# Crystals that contain chlorine and their elastic constant C44, minimum direct gap and bulk modulus

For 11 crystals that contain chlorine, elastic constant C44, minimum direct gap and bulk modulus were calculated with VASP 6.6.1 at the PBEsol level, and the results are collected below.

| crystal | C44 (GPa) | minimum direct gap (eV) | bulk modulus (GPa) |
|---|---|---|---|
| AlCl3 (R-3c) | 42.2 | 3.402 | 41.78 |
| CsGeI2Cl (P4/mmm) | 11.6 | 0.236 | 24.32 |
| Rb2PtCl4 (P4/mmm) | 7.9 | 1.958 | 12.85 |
| AgCl (rock salt) | 4.6 | 3.067 | 57.07 |
| CsLuCl4 (R-3m) | 17.5 | 4.875 | 28.79 |
| Cs2NaBiCl6 (Fm-3m) | 7.3 | 3.841 | 19.84 |
| PbHCl (P4/nmm) | 24.4 | 2.152 | 47.66 |
| Sr2H2BrCl (P4mm) | 25.7 | 3.673 | 39.65 |
| PbCl2 (fluorite) | 8.4 | 3.861 | 43.61 |
| RbClF2 (R-3m) | 11.2 | 3.537 | 21.58 |
| Mg3H2Cl4 (I4/mmm) | 8.7 | 3.743 | 26.36 |

For minimum direct gap, the range runs from 0.236 eV for CsGeI2Cl up to 4.875 eV for CsLuCl4. No clear connection between elastic constant C44 and minimum direct gap appears in these results.